### Point defects in crystals that contain silicon compared by outward shift of the neighbours and gap between filled and empty levels

For 11 point defects in crystals that contain silicon, the outward shift of the neighbours and gap between filled and empty levels given here were computed with PBEsol, using VASP.

```
crystal    crystal structure                                                                                      defect  mean outward shift of neighbours (Å)  gap between filled and empty levels (eV)
Si8GeSn3                  Cm                                                  Si vacancy (site 1 of 8), cell of 35 atoms                                -0.384                                       0.0
Si3GeO8                  P-4                                         O vacancy (next to 1 Ge and 1 Si), cell of 23 atoms                                -0.306                                       5.0
Si2GeO6                   C2                                                   O vacancy (site 3 of 3), cell of 35 atoms                                -0.267                                       4.3
Ba3Si4              P4_2/mnm                                                  Si vacancy (8-fold site), cell of 27 atoms                                -0.159                                       0.0
Si2GeSnO8                 Pm                                                   O vacancy (site 7 of 8), cell of 47 atoms                                -0.047                                       2.7
IrSi                   P2_13                                                                Ir vacancy, cell of 31 atoms                                -0.047                                       0.0
MgSiN2                Pna2_1                                                   N vacancy (site 2 of 2), cell of 31 atoms                                 0.017                                       0.3
Al2SiO5                 Cmcm                                                                Al vacancy, cell of 47 atoms                                 0.151                                       0.0
SiB3                    Imma                                                  Si vacancy (site 2 of 2), cell of 31 atoms                                 0.203                                       0.4
SiC2                    P3m1  Si-on-C antisite (site 3 of 4), −1.2% biaxial strain in the (0001) plane, cell of 24 atoms                                 0.353                                       0.0
BeSiN2                 I-42d                                                                Si vacancy, cell of 31 atoms                                 0.647                                       3.5
```

Of the crystals in the table, the Si vacancy in BeSiN2 has the largest outward shift of the neighbours, at 0.647 Å, and the Si vacancy in Si8GeSn3 has the smallest, at -0.384 Å. Whatever the gap between filled and empty levels, the outward shift of the neighbours varies without any evident dependence on it in this set.